For this report I calculated the volume per atom and density of 16 crystals of three elements with SevenNet-0, using SevenNet 0.13.0, and the results are collected in the table. I did not calculate the mean atomic mass, since it can be worked out from the chemical formula alone.

```
crystal       structure  mean atomic mass (u)  volume per atom (Å³)  density (g/cm³)
Fe3Co3Ni4          P4mm                 57.91                  10.9             8.79
ZrTiN2            P-6m2                 41.78                  10.9             6.34
LiTaO3             R-3c                 47.18                  11.0             7.15
Mg2SnO4            Pbam                 33.05                  11.5             4.76
ZrZnO3              R-3                 40.92                  12.1             5.60
Hf3GeO8              Cm                 61.34                  13.4             7.59
Y3InN4             R-3m                 54.70                  14.4             6.30
Al8CoCu3             C2                 38.79                  14.6             4.41
Co3Ni4Sn4          P3m1                 80.58                  14.7             9.12
NbNiSi     half-Heusler                 59.89                  15.1             6.58
Ni4Ag5Sn3          P3m1                 94.19                  16.6             9.44
CrPtAs            P-62m                107.33                  16.7            10.66
Hf2Ni2Sn         P4/mbm                118.62                  16.9            11.62
In2Cd3Ag3          Fmmm                111.31                  20.8             8.88
ZrSiSe4        I4_1/amd                 72.53                  25.7             4.69
SnPbTe2            R-3m                145.28                  34.1             7.07
```

When I compared the mean atomic mass with the volume per atom, a higher mean atomic mass was most of the time linked to a larger volume per atom. I noticed at least one case that does not fit. With 57.91 u, the mean atomic mass of Fe3Co3Ni4 is higher than the 38.79 u of Al8CoCu3, but the volume per atom of Fe3Co3Ni4 is smaller, at 10.9 Å³ against 14.6 Å³.